### Calculated surface energy and mean nearest-neighbour distance for films that contain silicon

Using VASP 6.6.1 with LDA, we calculated the surface energy and mean nearest-neighbour distance of 9 films that contain silicon. The table summarises these values.

```
crystal            crystal structure    film  surface energy (J/m²)  mean nearest-neighbour distance (Å)
CoNiSiGe(010)                 Pmc2_1  17.2 Å                  2.542                                2.248
WMo2Si6(001)                    C222   6.5 Å                  2.329                                2.510
Si3N4(0001)                   P6_3/m   5.8 Å                  3.031                                1.656
Ni2PdPtSi2(11-20)               P3m1   7.7 Å                  1.850                                2.316
SiGeSnN4(010)                 P2_1/m   4.7 Å                  2.301                                1.766
ZrVSi2(100)                   Pmn2_1   5.5 Å                  2.154                                2.438
Sc2Si2O7(110)                   C2/m  10.1 Å                  1.162                                1.702
TiSi(100)                       Pnma   9.6 Å                  2.731                                2.426
NiPtSi2(010)                  Pmc2_1  11.5 Å                  2.443                                2.298
```

In this table, the mean nearest-neighbour distance and the surface energy show no clear relation to each other. Among these crystals, WMo2Si6(001) has the largest mean nearest-neighbour distance, at 2.510 Å, and Si3N4(0001) the smallest mean nearest-neighbour distance, at 1.656 Å.